# Values of density of states near the Fermi level and Fermi velocity for crystals of three elements

Below are 6 crystals of three elements. Their density of states near the Fermi level and Fermi velocity come from calculations with PBE, run in Elk 10.4.9. The mean atomic mass follows from the formula alone. No calculation of the crystal is needed for it.

```
crystal	structure	mean atomic mass (u)	DOS within 0.2 eV of the Fermi level (states/eV per atom)	mean Fermi velocity (×10⁵ m/s)
MgHgS2	P4/mmm	72.25	0.222	5.30
GaInS2	P4/mmm	62.17	0.389	7.68
TaWMo2	P2/m	139.17	0.413	7.33
GaInSe2	P4/mmm	85.62	0.424	7.59
CoRuSi2	P4/mmm	54.04	0.437	4.09
GaInTe2	P4/mmm	109.94	0.472	7.49
```

The density of states near the Fermi level does not follow the mean atomic mass in any obvious way. Neither one rises or falls with the other across the table. The series GaInS2 0.389 states/eV per atom, GaInSe2 0.424 states/eV per atom, GaInTe2 0.472 states/eV per atom follows one element down its group. Step by step, the density of states near the Fermi level rises.